Results for crystals that contain silicon, densities

Calculated here with optB88-vdW in CP2K: densities of 13 crystals that contain silicon, one row per crystal. For reference, the mean atomic mass is read off the formula rather than calculated.

\begin{tabular}{lrr}
\hline
crystal & density (g/cm³) & mean atomic mass (u) \\
\hline
OsSi (CsCl type) & 13.911 & 109 \\
SiGe (Pmm2) & 3.785 & 50 \\
Si3Sn (Fmm2) & 3.327 & 51 \\
SrAg2Si2 (I4/mmm) & 5.753 & 72 \\
PtSi2 (fluorite) & 8.376 & 84 \\
TaW3Si5 (Cm) & 10.863 & 97 \\
SiSnPb4 (P3m1) & 6.920 & 163 \\
Si3Sn5 (Cm) & 4.638 & 85 \\
TaSiAs (P4/nmm) & 9.489 & 95 \\
SiSeS (Pbcm) & 2.898 & 46 \\
SnSiO4 (I4\_1/a) & 5.656 & 35 \\
SiGe4Sn3 (P-43m) & 4.939 & 84 \\
Si4GeC5 (R3m) & 3.631 & 25 \\
\hline
\end{tabular}

As a rule, though with exceptions, the mean atomic mass is higher in crystals whose density is higher. An exception is SrAg2Si2 against Si3Sn5. Its density is higher (5.753 g/cm³ against 4.638 g/cm³), yet its mean atomic mass is lower (72 u against 85 u). For Si3Sn5 the atoms weigh more on average, yet the density is lower than for SrAg2Si2. They take up more room: 30.334 Å³ per atom against 20.753 Å³. Looking down the density column, the values run from 2.898 g/cm³ for SiSeS to 13.911 g/cm³ for OsSi. Averaged over the 3 crystals that contain germanium, the density is 4.118 g/cm³. The remaining crystals average 7.183 g/cm³.